Films with (010) faces: electron affinity, ionisation energy, mean nearest-neighbour distance and minimum direct gap

The table lists the electron affinity, ionisation energy, mean nearest-neighbour distance and minimum direct gap of 7 films with (010) faces, which we calculate with r2SCAN in VASP.

```json
[
  {"crystal": "GeSnO4(010)", "crystal structure": "Cmmm", "film": "6.6 Å", "electron affinity (eV)": 6.1, "ionisation energy (eV)": 8.03, "mean nearest-neighbour distance (Å)": 1.919, "minimum direct gap (eV)": 1.93},
  {"crystal": "TiGeO4(010)", "crystal structure": "Cmmm", "film": "12.9 Å", "electron affinity (eV)": 6.4, "ionisation energy (eV)": 8.12, "mean nearest-neighbour distance (Å)": 1.864, "minimum direct gap (eV)": 1.75},
  {"crystal": "Ga6As5P(010)", "crystal structure": "Cm", "film": "11.9 Å", "electron affinity (eV)": 4.0, "ionisation energy (eV)": 5.20, "mean nearest-neighbour distance (Å)": 2.404, "minimum direct gap (eV)": 1.57},
  {"crystal": "InAlN2(010)", "crystal structure": "Cm", "film": "6.6 Å", "electron affinity (eV)": 4.0, "ionisation energy (eV)": 5.50, "mean nearest-neighbour distance (Å)": 1.900, "minimum direct gap (eV)": 1.48},
  {"crystal": "Mg3SnPb2Se6(010)", "crystal structure": "C2/m", "film": "12.4 Å", "electron affinity (eV)": 3.3, "ionisation energy (eV)": 4.42, "mean nearest-neighbour distance (Å)": 2.677, "minimum direct gap (eV)": 1.16},
  {"crystal": "PbTe(010)", "crystal structure": "NiAs type", "film": "7.7 Å", "electron affinity (eV)": 4.0, "ionisation energy (eV)": 4.98, "mean nearest-neighbour distance (Å)": 3.080, "minimum direct gap (eV)": 0.97},
  {"crystal": "Zn2CdHg3Te6(010)", "crystal structure": "Cm", "film": "20.1 Å", "electron affinity (eV)": 4.3, "ionisation energy (eV)": 5.22, "mean nearest-neighbour distance (Å)": 2.708, "minimum direct gap (eV)": 0.96}
]
```

Crystals with a larger minimum direct gap tend to have a smaller mean nearest-neighbour distance, although the trend is not strict. Compared with TiGeO4(010), GeSnO4(010) has a larger minimum direct gap (1.93 eV against 1.75 eV) but a larger mean nearest-neighbour distance (1.919 Å against 1.864 Å), contrary to the trend. With 1.93 eV, GeSnO4(010) tops the table in minimum direct gap, and Zn2CdHg3Te6(010) comes last with 0.96 eV.